This table gives calculated density and mean nearest-neighbour distance for 8 crystals that contain titanium. The method is PBEsol, and the calculations were done in VASP. The mean atomic mass comes from the formula alone, not from the calculations.

| crystal | density (g/cm³) | mean atomic mass (u) | mean nearest-neighbour distance (Å) |
|---|---|---|---|
| Ti2AlN (P6_3/mmc) | 4.41 | 34 | 2.251 |
| La2TiAlS6 (P4/mmm) | 4.54 | 55 | 2.498 |
| ZrTi2NbSi8 (Amm2) | 4.75 | 42 | 2.512 |
| Ti3PdSi4 (Pm) | 5.18 | 45 | 2.460 |
| Ti2V2SiGe3 (Fmm2) | 6.33 | 55 | 2.613 |
| Ti2TaCoSi4 (Pmmm) | 6.83 | 56 | 2.488 |
| HfTiB4 (P6/mmm) | 8.23 | 45 | 1.994 |
| TiTa3NbC5 (R3m) | 11.46 | 74 | 2.202 |

TiTa3NbC5 has the highest density in the table, 11.46 g/cm³. The lowest density belongs to Ti2AlN, at 4.41 g/cm³. Crystals with a higher mean atomic mass tend to have a higher density as well. Not every crystal fits. La2TiAlS6 has the higher mean atomic mass (55 u, against 45 u for Ti3PdSi4) but the lower density (4.54 g/cm³, against 5.18 g/cm³). The lower density of La2TiAlS6 comes from the space its atoms occupy. They need 19.948 Å³ each, compared with 14.524 Å³ for Ti3PdSi4, and this outweighs their greater mass.